Table of change in volume per atom, distance to the site's neighbours and substitution energy for rhenium-doped crystals

For 9 rhenium-doped crystals, the change in volume per atom, distance to the site's neighbours and substitution energy were calculated in the unnamed plane-wave code with PBEsol, and the table collects the results.

```
crystal	crystal structure	defect	change in volume (%)	mean distance to neighbours (Å)	substitution energy (eV)
Nb3W	Pmmm	Re-doped, −0.8% biaxial strain in the (100) plane, cell of 32 atoms	-0.5	2.7611	-0.77
MnAl12	Im-3	Re-doped, cell of 52 atoms	0.7	2.6957	-0.37
Mn3Al10	P6_3/mmc	Re-doped, cell of 26 atoms	1.9	2.6388	0.15
FeNi3	Cu3Au type	Re-doped, cell of 32 atoms	1.2	2.5024	0.73
Mn2Al	I4/mmm	Re-doped, cell of 27 atoms	1.8	2.4748	0.33
In2S3	R-3c	Re-doped, cell of 30 atoms	-1.7	2.3828	1.45
ZnS	P6_3mc	Re-doped, cell of 48 atoms	-0.1	2.2811	4.80
MgO	rock salt	Re-doped, cell of 54 atoms	0.5	2.1786	7.74
Si3N4	P31c	Re-doped, cell of 28 atoms	2.9	1.9481	5.79
```

The smallest distance to the site's neighbours in the table belonged to Re-doped Si3N4 (1.9481 Å), the largest to Re-doped Nb3W (2.7611 Å). Crystals with a higher substitution energy mostly had a smaller distance to the site's neighbours.

One exception was Re-doped FeNi3: its substitution energy was higher than that of Re-doped Mn2Al (0.73 eV against 0.33 eV), yet its distance to the site's neighbours was larger (2.5024 Å against 2.4748 Å). The mean distance to the site's neighbours was 2.6031 Å for the 3 crystals that contain manganese, against 2.3424 Å for the rest.

Energies were computed for neutral defects, with the pure elements as the reference for exchanged atoms.